Calculations with PBE, carried out in SIESTA 5.4.2, gave the band gap and effective hole mass of 8 crystals that contain phosphorus shown in the table. The geometries used here were taken from earlier relaxations with PBEsol. The mean atomic mass was not calculated but followed directly from the formula of each crystal. The band gaps from PBE are typically lower than those found by measurement.

```
crystal,structure,band gap (eV),hole mass (mₑ),mean atomic mass (u)
Al7GaAs6P2,Imm2,1.285,0.2,48
Al2BAsP2,Imm2,0.653,0.3,34
Al2Ga3AsP4,Cm,1.496,0.3,46
Al5InAs5P,Cm,1.546,0.2,55
Mg3AsP,Cmme,0.512,0.5,36
Al2AsP,Cc,1.449,0.3,40
Al2Ga3As2P3,Imm2,1.498,0.2,51
Si3P4,P31c,0.730,1.5,30
```

The largest band gap in the set belonged to Al5InAs5P, at 1.546 eV, while Mg3AsP had the smallest band gap, at 0.512 eV. A tendency was seen for the mean atomic mass to be higher in crystals with a larger band gap.

An exception was Si3P4, whose band gap of 0.730 eV exceeded the 0.512 eV of Mg3AsP, while its mean atomic mass of 30 u was lower than the 36 u of Mg3AsP. The 3 crystals that contain gallium had a mean band gap of 1.426 eV, compared with 0.978 eV for the remainder.